Below are maximum shift of a host atom, maximum atomic spin moment and density of states near the Fermi level for 8 point defects in crystals that contain cobalt. The values were computed with PBE, using VASP 6.6.1.

```
crystal    crystal structure                                                                  defect  max. shift of a host atom (Å)  max. spin moment of an atom (μB)  DOS within 0.4 eV of the Fermi level (states/eV per atom)
CoIr                    R-3m  Co vacancy, −1.5% biaxial strain in the (0001) plane, cell of 31 atoms                          0.018                             1.536                                                       1.42
CoPd                    R-3m                                     Pd-on-Co antisite, cell of 32 atoms                          0.057                             1.930                                                       1.24
CoNiSi          half-Heusler                                     Ni-on-Co antisite, cell of 24 atoms                          0.039                             1.274                                                       1.21
FeCoNi                  I4mm                                            Ni vacancy, cell of 26 atoms                          0.062                             2.689                                                       1.11
CoNiCu4                 R-3m                                     Cu-on-Ni antisite, cell of 24 atoms                          0.028                             1.631                                                       0.98
Zr2Co21B6              Fm-3m                                        B interstitial, cell of 30 atoms                          0.054                             1.653                                                       0.97
AlCo                   P2_13                                     Al-on-Co antisite, cell of 32 atoms                          0.148                             0.326                                                       0.81
Co2SiO4               spinel                                            Si vacancy, cell of 27 atoms                          0.447                             2.512                                                       0.39
```

Of the crystals listed, the Si vacancy in Co2SiO4 has the largest maximum shift of a host atom and the Co vacancy in CoIr the smallest. As a tendency, density of states near the Fermi level is lower in crystals whose maximum shift of a host atom is larger. Compare the Pd-on-Co antisite in CoPd and the Cu-on-Ni antisite in CoNiCu4: maximum shift of a host atom 0.057 Å against 0.028 Å, density of states near the Fermi level 1.24 states/eV per atom against 0.98 states/eV per atom. Here the larger maximum shift of a host atom comes with a density of states near the Fermi level that is higher. The same departure occurs for the Ni vacancy in FeCoNi relative to the B interstitial in Zr2Co21B6: with maximum shift of a host atom at 0.062 Å against 0.054 Å, the density of states near the Fermi level of the Ni vacancy in FeCoNi is higher, at 1.11 states/eV per atom against 0.97 states/eV per atom.